For 9 crystals that contain palladium, the table gives the formation energy, Debye temperature and longitudinal speed of sound as calculated in the unnamed code at the LDA level.

| crystal | structure | formation energy (eV/atom) | elastic Debye temperature (K) | longitudinal speed of sound (km/s) |
|---|---|---|---|---|
| ScPdSn | half-Heusler | −0.8799 | 272.2 | 4.70 |
| CoNiPd2Ge4 | Pm | −0.3973 | 363.7 | 5.22 |
| PdPt3Te8 | R-3 | −0.3084 | 216.6 | 3.91 |
| PdAs2 | C2/c | −0.2895 | 309.8 | 4.59 |
| PdPt3Te5Se3 | R3 | −0.2876 | 222.1 | 4.01 |
| PdPt3Se8 | R-3 | −0.2718 | 247.5 | 4.32 |
| Cu3Au4PdSn4 | C2/m | −0.1768 | 218.4 | 3.73 |
| LiPd7 | Fm-3m | −0.1685 | 330.1 | 5.00 |
| Cr2Pd3Pt3 | Fmmm | −0.1218 | 377.3 | 5.18 |

Sorting the rows by formation energy leaves the Debye temperature without any recognisable pattern. Of all entries, Cr2Pd3Pt3 has the highest formation energy (−0.1218 eV/atom) and ScPdSn the lowest formation energy (−0.8799 eV/atom). PdAs2 and PdPt3Te5Se3 share almost the same formation energy (−0.2895 eV/atom and −0.2876 eV/atom). The Debye temperature still differs clearly, 309.8 K for PdAs2 against 222.1 K for PdPt3Te5Se3.